**Band gap and mean nearest-neighbour distance for films with (100) faces that contain oxygen**

This table gives the band gap and mean nearest-neighbour distance of 8 films with (100) faces that contain oxygen. The values come from PBE+D3 calculations run in CP2K.

| crystal | crystal structure | film | band gap (eV) | mean nearest-neighbour distance (Å) |
|---|---|---|---|---|
| Bi2SO2(100) | I4/mmm | 5.7 Å | 0.0 | 2.41 |
| LaCuSeO(100) | P4/nmm | 6.1 Å | 1.0 | 2.35 |
| CuBiTeO(100) | P4/nmm | 4.0 Å | 0.0 | 2.30 |
| SnO2(100) | rutile | 11.9 Å | 1.0 | 2.08 |
| CsO2(100) | I4/mmm | 11.2 Å | 0.0 | 1.92 |
| Al2O3(100) | C2/m | 11.6 Å | 4.4 | 1.79 |
| BAsO4(100) | I-4 | 9.0 Å | 2.9 | 1.52 |
| AlNO4(100) | I-4 | 9.2 Å | 2.7 | 1.42 |

The mean nearest-neighbour distance and the band gap tend to move in opposite directions. Where the mean nearest-neighbour distance is larger, the band gap is mostly smaller. Against the trend, the band gap of LaCuSeO(100) is larger than that of CsO2(100), at 1.0 eV against 0.0 eV. This holds although the mean nearest-neighbour distance of LaCuSeO(100) is larger, at 2.35 Å against 1.92 Å. Al2O3(100) and AlNO4(100) form one more exception. With 1.79 Å, Al2O3(100) has a larger mean nearest-neighbour distance than AlNO4(100) with 1.42 Å. Even so, Al2O3(100) has a larger band gap, at 4.4 eV against 2.7 eV.